For 9 crystals of the Cu3Au type, the density of states near the Fermi level, lattice parameter a and maximum zone-centre phonon frequency without LO shift listed here come from calculations with r2SCAN, carried out in the unnamed plane-wave code.

| crystal | DOS within 0.2 eV of the Fermi level (states/eV per atom) | a (Å) | max. phonon at Γ, no LO shift (cm⁻¹) |
|---|---|---|---|
| MnBe3 | 0.3 | 3.256 | 587.0 |
| Al3Pt | 0.4 | 3.899 | 359.1 |
| LiGa3 | 0.3 | 4.001 | 317.1 |
| Al3In | 0.4 | 4.197 | 260.4 |
| ScGa3 | 0.4 | 4.075 | 256.1 |
| CrPt3 | 1.2 | 3.896 | 210.1 |
| PtRu3 | 1.0 | 3.817 | 186.8 |
| PaIr3 | 0.4 | 4.063 | 166.4 |
| LaZn3 | 0.9 | 4.441 | 149.3 |

In most cases, the crystals with the higher maximum zone-centre phonon frequency without LO shift turn out to be the ones with the lower density of states near the Fermi level. CrPt3 and PaIr3 go against the tendency: CrPt3 has the higher maximum zone-centre phonon frequency without LO shift of the two (210.1 cm⁻¹ against 166.4 cm⁻¹), while its density of states near the Fermi level is higher (1.2 states/eV per atom against 0.4 states/eV per atom). The maximum zone-centre phonon frequency without LO shift spans a range from 149.3 cm⁻¹ for LaZn3 up to 587.0 cm⁻¹ for MnBe3.